Calculations with PET-OMAD-S in UPET 0.3.1 have given us the mean nearest-neighbour distance and minimum optical phonon frequency of 19 crystals of four elements, which are set out in the table below.

\begin{tabular}{lrrr}
\hline
crystal & structure & mean nearest-neighbour distance (Å) & min. optical phonon at Γ (cm⁻¹) \\
\hline
Al4SbAs2P & I-42m & 2.4342 & 83.9 \\
ZrV3CN3 & Amm2 & 2.0242 & -81.5 \\
BaTi2PbO6 & P4/mmm & 2.1291 & -163.4 \\
Ge3TeSeS & Cm & 2.6087 & 66.6 \\
Sn3TeSe3S2 & R3 & 2.6612 & 58.8 \\
K2TaAsO6 & Fm-3m & 2.0593 & 179.4 \\
ScZnAlO4 & R3m & 1.9262 & 104.7 \\
Y2Sc2GaN5 & C2/m & 2.1922 & -85.5 \\
Ta2VMoC2 & P3m1 & 2.1135 & 56.3 \\
Sc8AlBN10 & R-3m & 2.1599 & -513.0 \\
Al5As2P2N & R3m & 2.2467 & 51.9 \\
Na4Au2SeC & Amm2 & 2.4972 & 24.6 \\
AlB5Sb2N4 & Cm & 1.6285 & 60.0 \\
Na2InAuP2 & P-4m2 & 2.7706 & -45.6 \\
ZnInPTe & R3m & 2.4601 & 44.0 \\
TaNbRuN3 & Amm2 & 2.1547 & -149.5 \\
NaLiLa2Se4 & P4/mmm & 2.9319 & -134.5 \\
SiGeAs8C4 & P-43m & 1.8629 & -168.2 \\
YScAlN3 & Imm2 & 2.1471 & -212.7 \\
\hline
\end{tabular}

We see no clear relation between the minimum optical phonon frequency and the mean nearest-neighbour distance in this table. The 4 crystals that contain scandium have a mean minimum optical phonon frequency of -176.6 cm⁻¹, against -7.8 cm⁻¹ for the remaining ones. Among these crystals, K2TaAsO6 has the highest minimum optical phonon frequency, at 179.4 cm⁻¹, while Sc8AlBN10 has the lowest, at -513.0 cm⁻¹.

Negative entries in this table of phonon frequencies should be read as imaginary frequencies. Their presence shows that the structure cannot remain stable in this form.